Computed lattice parameter b and Fermi velocity of selected crystals of space group C2/m

Here we collect calculated lattice parameter b and Fermi velocity for 9 crystals of space group C2/m. The calculations used PBE and were run in CP2K 2026.2.

| crystal | b (Å) | mean Fermi velocity (×10⁵ m/s) |
|---|---|---|
| TiAl | 2.9684 | 3.24 |
| V2H | 2.9553 | 3.33 |
| NbAl | 2.8303 | 3.51 |
| TaAl | 2.8397 | 3.97 |
| InCuSe2 | 3.9028 | 4.23 |
| AlNi | 2.8653 | 4.83 |
| Ta2H | 3.2506 | 5.41 |
| AlAg | 2.9350 | 9.59 |
| Al3Ag | 2.8941 | 11.23 |

Al3Ag has the highest Fermi velocity in the table (11.23 ×10⁵ m/s), and TiAl the lowest (3.24 ×10⁵ m/s). Sorting the table by Fermi velocity does not bring the lattice parameter b into any recognizable order.